## Ionisation energy, minimum direct gap and surface energy across films that contain titanium

Below are ionisation energy, minimum direct gap and surface energy of 10 films that contain titanium. The values come from PBEsol calculations run in VASP 6.6.1.

```
crystal,crystal structure,film,ionisation energy (eV),minimum direct gap (eV),surface energy (J/m²)
ZrTiO4(010),P2/c,10.2 Å,7.944,3.292,0.687
KLaTiO4(100),P4/nmm,7.6 Å,4.624,2.985,0.831
HfTiO4(100),C2,4.9 Å,8.023,3.890,0.852
Sr2TiO4(100),I4/mmm,3.9 Å,4.262,3.081,0.867
Ti3O5(001),Cmcm,5.0 Å,4.763,0.845,1.011
TiGeO4(001),P2_1/c,4.9 Å,7.143,2.538,1.049
Hf3TiO8(001),Immm,10.1 Å,6.892,1.667,1.114
TiSiO4(010),Cmmm,9.4 Å,7.386,0.553,1.277
TiO2(110),I4_1/amd,6.7 Å,6.543,2.208,1.381
TiCoBi(110),half-Heusler,10.5 Å,4.237,0.210,1.640
```

The table shows surface energy falling as minimum direct gap rises. Crystals with a larger minimum direct gap mostly have a lower surface energy. An exception: TiO2(110) has a larger minimum direct gap than Ti3O5(001) (2.208 eV, 0.845 eV), while its surface energy of 1.381 J/m² is higher than the 1.011 J/m² of Ti3O5(001). At the top of the surface energy range is TiCoBi(110) with 1.640 J/m². At the bottom is ZrTiO4(010) with 0.687 J/m².